Each row of the table belongs to one of 6 crystals that contain strontium and gives Debye temperature and bulk modulus, calculated with PET-OMat-S in UPET 0.3.1.

```
crystal     structure  elastic Debye temperature (K)  bulk modulus (GPa)
SrAs2O6         P-31m                         484.78              109.64
SrSnSe2          R-3m                         239.45               43.80
SrMgZnN2         P2/c                         521.54              100.24
SrTiNi2As2        R3m                         330.64               82.14
SrZrSi2          Amm2                         351.29               53.10
SrLi4Se2I2     P4/mmm                         196.17               21.95
```

Looking at the bulk modulus alone, the range runs from 21.95 GPa for SrLi4Se2I2 to 109.64 GPa for SrAs2O6. In most cases, the Debye temperature is higher where the bulk modulus is higher. Against the trend, the Debye temperature of SrAs2O6 (484.78 K) is lower than that of SrMgZnN2 (521.54 K), even though the bulk modulus of SrAs2O6 is higher, 109.64 GPa against 100.24 GPa.